Volume per atom, shear modulus, Debye temperature and elastic constant C11 for a set of crystals of space group P3m1 that contain oxygen

For 18 crystals of space group P3m1 that contain oxygen, the volume per atom, shear modulus, Debye temperature and elastic constant C11 were calculated with SevenNet-l3i5, using SevenNet 0.13.0, and are collected in the table that follows.

| crystal | volume per atom (Å³) | shear modulus (GPa) | elastic Debye temperature (K) | C11 (GPa) |
|---|---|---|---|---|
| LaLuSO2 | 21.555 | 18.8 | 215.1 | 114.5 |
| Tl2CO | 18.891 | 25.2 | 203.3 | 109.7 |
| MnZnSO | 17.029 | 18.3 | 276.0 | 125.7 |
| In2CO | 16.820 | 37.1 | 314.3 | 172.7 |
| La5YO9 | 16.166 | 28.0 | 279.3 | 189.6 |
| GaCuSO | 15.251 | 17.8 | 257.4 | 81.5 |
| Cd4SiGeO8 | 14.194 | 21.9 | 273.1 | 101.2 |
| CaZn3O4 | 13.665 | 23.4 | 319.4 | 153.1 |
| LuYO3 | 13.330 | 35.4 | 302.6 | 251.3 |
| Ga2CO | 12.820 | 53.5 | 447.6 | 240.1 |
| ZrHfCO | 12.750 | 63.3 | 366.7 | 321.4 |
| YAlO3 | 12.612 | 40.5 | 437.4 | 248.1 |
| Zn5CoO6 | 12.410 | 36.0 | 375.2 | 179.2 |
| ScInO3 | 12.246 | 28.1 | 326.5 | 227.0 |
| LuScAl2O6 | 11.918 | 47.9 | 441.7 | 292.4 |
| Mg4SiSnO8 | 11.664 | 31.2 | 424.2 | 133.2 |
| Mg4TiSiO8 | 11.210 | 48.7 | 580.9 | 146.1 |
| Mg4SiGeO8 | 11.088 | 59.9 | 616.2 | 163.5 |

In most cases, the crystals whose volume per atom is larger are those whose Debye temperature is lower. One exception is Ga2CO. Its volume per atom of 12.820 Å³ exceeds the 12.246 Å³ of ScInO3, while its Debye temperature, at 447.6 K, is higher than that of ScInO3, at 326.5 K. If we separate the 3 crystals that contain magnesium from the rest, we find a mean Debye temperature of 540.4 K for them and of 322.4 K for the others.